Using CP2K and PBEsol, we calculated the ionisation energy, electron affinity and minimum direct gap of 6 films that contain zinc, and the table that follows lists them for each crystal. The crystal structures used here had been relaxed beforehand with PBE.

| crystal | crystal structure | film | ionisation energy (eV) | electron affinity (eV) | minimum direct gap (eV) |
|---|---|---|---|---|---|
| ZnGeN2(11-20) | R3m | 6.4 Å | 5.67 | 4.97 | 0.75 |
| MgZnCd2S2O2(110) | Amm2 | 8.7 Å | 5.59 | 4.43 | 1.17 |
| MgZnSe2(11-20) | P3m1 | 6.2 Å | 5.96 | 3.59 | 2.37 |
| ZnSnO3(0001) | R-3 | 4.8 Å | 6.95 | 4.60 | 2.40 |
| MgZn4S5(11-20) | – | 8 Å, S at the surface | 6.18 | 3.64 | 2.54 |
| Mg5ZnO6(100) | C2/m | 12.8 Å | 5.22 | 2.21 | 3.19 |

On the whole, the electron affinity falls as the minimum direct gap rises: where the minimum direct gap is larger, the electron affinity is usually smaller. You can see an exception in ZnSnO3(0001) and MgZnCd2S2O2(110): ZnSnO3(0001) has the larger minimum direct gap of the two, 2.40 eV compared with 1.17 eV, and still its electron affinity (4.60 eV) is larger than that of MgZnCd2S2O2(110) (4.43 eV). The minimum direct gap ranges from 0.75 eV for ZnGeN2(11-20) up to 3.19 eV for Mg5ZnO6(100).